Mean nearest-neighbour distance and density of crystals of space group P3m1

Listed: 10 crystals of space group P3m1, with their mean nearest-neighbour distance and density from PET-OMat-S calculations in UPET 0.3.1. The mean atomic mass is not a calculated result. It follows from the formula.

<table>
<tr><th>crystal</th><th>mean nearest-neighbour distance (Å)</th><th>density (g/cm³)</th><th>mean atomic mass (u)</th></tr>
<tr><td>YAlB2N4</td><td>1.720</td><td>4.115</td><td>24</td></tr>
<tr><td>AlGa7N8</td><td>1.953</td><td>5.604</td><td>39</td></tr>
<tr><td>Fe3Co10Pd</td><td>2.465</td><td>9.087</td><td>62</td></tr>
<tr><td>SiSn3</td><td>2.701</td><td>4.939</td><td>96</td></tr>
<tr><td>Ga5InN6</td><td>1.979</td><td>6.089</td><td>46</td></tr>
<tr><td>SiGePbC</td><td>2.136</td><td>6.476</td><td>80</td></tr>
<tr><td>Ga8AsN7</td><td>2.007</td><td>5.844</td><td>46</td></tr>
<tr><td>TiSi2SnC2</td><td>2.078</td><td>4.732</td><td>41</td></tr>
<tr><td>Nb3Mn8Al</td><td>2.476</td><td>7.990</td><td>62</td></tr>
<tr><td>Al7GaN8</td><td>1.909</td><td>3.572</td><td>23</td></tr>
</table>

Fe3Co10Pd has the highest density in the table, 9.087 g/cm³, and Al7GaN8 the lowest, 3.572 g/cm³. The density tends to be higher where the mean atomic mass is higher.

SiSn3 and Ga5InN6 go against this. SiSn3 has the higher mean atomic mass (96 u against 46 u), yet its density is lower: 4.939 g/cm³ against 6.089 g/cm³. SiSn3 has the heavier atoms but is still the less dense of the two. The reason is that its atoms take up more room: 32.293 Å³ per atom against 12.443 Å³ for Ga5InN6. Density is the mean atomic mass divided by the volume per atom, so the larger volume outweighs the heavier atoms. For the 5 crystals that contain nitrogen, the density averages 5.045 g/cm³. For the remaining crystals it averages 6.645 g/cm³.